**Table of effective hole mass, band gap and effective electron mass for crystals of four elements**

PBE calculations in VASP give the effective hole mass, band gap and effective electron mass of the 10 crystals of four elements listed here. Calculations of this kind do not show whether all these crystals can be made. Some exist only on paper.

```
crystal     structure  hole mass (mₑ)  band gap (eV)  electron mass (mₑ)
Mg4GeSnO8        P3m1           5.001           2.56                0.36
CaZnCd2O4        P3m1           1.023           0.62                0.19
La2ZrPbO6         R-3           0.945           2.62                2.25
Sc2AlIn2N5        R3m           0.694           1.75                0.59
Lu2YBi3O9        P31m           0.556           2.11                0.43
YScAl2N4         Pmm2           0.420           0.83                0.37
Zn7HgSe2S6         Cm           0.366           1.18                0.13
Mg2ZnBeTe4        R3m           0.340           1.72                0.14
Al3GaInAs5        R3m           0.138           0.33                0.05
Al3In3As5P       P3m1           0.134           0.49                0.05
```

Crystals with a larger effective electron mass mostly have a larger band gap as well. Against this tendency, CaZnCd2O4 has a larger effective electron mass than Zn7HgSe2S6 (0.19 mₑ against 0.13 mₑ) and yet a smaller band gap (0.62 eV against 1.18 eV). Sc2AlIn2N5 and Mg4GeSnO8 also run against the tendency, since the effective electron mass is larger for Sc2AlIn2N5 (0.59 mₑ against 0.36 mₑ) but the band gap of Sc2AlIn2N5 (1.75 eV) is smaller than that of Mg4GeSnO8 (2.56 eV). Averaged over the 4 crystals that contain oxygen, the effective electron mass is 0.81 mₑ, against 0.22 mₑ for the others.